# Computed density and volume per atom of crystals of space group I-43d

The density and volume per atom of 8 crystals of space group I-43d were calculated with PET-MAD-S 1.6 in UPET and are listed below. The column of mean atomic mass is derived from the formula alone.

| crystal | density (g/cm³) | volume per atom (Å³) | mean atomic mass (u) |
|---|---|---|---|
| Si3N4 | 3.480 | 9.6 | 20 |
| Zr3N4 | 4.949 | 15.8 | 47 |
| Sn3As4 | 5.577 | 27.9 | 94 |
| Ge3N4 | 5.783 | 11.2 | 39 |
| Sr4Bi3 | 6.215 | 37.3 | 140 |
| Sn3N4 | 6.521 | 15.0 | 59 |
| Si3Bi4O12 | 6.751 | 14.4 | 59 |
| La3Pt3Bi4 | 11.542 | 26.4 | 184 |

Mean atomic mass and volume per atom mostly rise together: a higher mean atomic mass usually means a larger volume per atom. Si3Bi4O12 and Zr3N4 go against this. Si3Bi4O12 has the higher mean atomic mass (59 u against 47 u), yet its volume per atom is smaller: 14.4 Å³ against 15.8 Å³.